For 14 crystals that contain nitrogen, the table gives the mean nearest-neighbour distance, density and formation energy as obtained from MACE-MPA-0 calculations carried out with MACE. No calculation enters the mean atomic mass. It follows from the formula of each crystal.

<table>
<tr><th>crystal</th><th>mean nearest-neighbour distance (Å)</th><th>mean atomic mass (u)</th><th>density (g/cm³)</th><th>formation energy (eV/atom)</th></tr>
<tr><td>GaPN2O (Cm)</td><td>1.6612</td><td>28.94</td><td>3.9</td><td>-0.90</td></tr>
<tr><td>HfSi3GeSnN8 (Pm)</td><td>1.8023</td><td>40.44</td><td>5.3</td><td>-0.69</td></tr>
<tr><td>CaGeBN (P4/nmm)</td><td>1.8770</td><td>34.38</td><td>4.1</td><td>-0.57</td></tr>
<tr><td>ScAl2GaN4 (Pm)</td><td>1.9293</td><td>28.08</td><td>3.9</td><td>-1.23</td></tr>
<tr><td>Ta2Al3N3O4 (I-4m2)</td><td>1.9885</td><td>45.74</td><td>6.3</td><td>-1.51</td></tr>
<tr><td>Ta3N5 (Cmcm)</td><td>2.0066</td><td>76.61</td><td>9.8</td><td>-1.12</td></tr>
<tr><td>GaIn2N3 (P3m1)</td><td>2.0799</td><td>56.90</td><td>6.4</td><td>-0.10</td></tr>
<tr><td>YGaIn2N4 (Pm)</td><td>2.0945</td><td>55.54</td><td>6.0</td><td>-0.43</td></tr>
<tr><td>Sc3Al2GaN6 (Pmm2)</td><td>2.1072</td><td>28.55</td><td>4.6</td><td>-1.32</td></tr>
<tr><td>Ti3CN2 (I4/mmm)</td><td>2.1144</td><td>30.60</td><td>5.2</td><td>-1.53</td></tr>
<tr><td>Ta2V2C3N (Fmm2)</td><td>2.1617</td><td>64.23</td><td>10.3</td><td>-0.40</td></tr>
<tr><td>NbMoN2 (Imm2)</td><td>2.1801</td><td>54.22</td><td>8.6</td><td>-0.70</td></tr>
<tr><td>Zr2N2O (Pm)</td><td>2.2218</td><td>45.29</td><td>6.5</td><td>-2.05</td></tr>
<tr><td>TaNb2N3 (R32)</td><td>2.2281</td><td>68.13</td><td>10.4</td><td>-1.09</td></tr>
</table>

Averaged over the 4 crystals that contain tantalum, the density is 9.2 g/cm³. For the remaining crystals the mean is 5.5 g/cm³. As a rule, though not always, a crystal with a higher mean atomic mass also has a higher density. An exception is found in YGaIn2N4 and Zr2N2O, where the crystal with the higher mean atomic mass, YGaIn2N4 (55.54 u against 45.29 u), has the lower density, 6.0 g/cm³ against 6.5 g/cm³. The volume per atom of YGaIn2N4 is 15.48 Å³, while that of Zr2N2O is 11.58 Å³. This difference is why YGaIn2N4 ends up less dense than Zr2N2O, despite its heavier atoms, since density is the mean atomic mass divided by the volume per atom.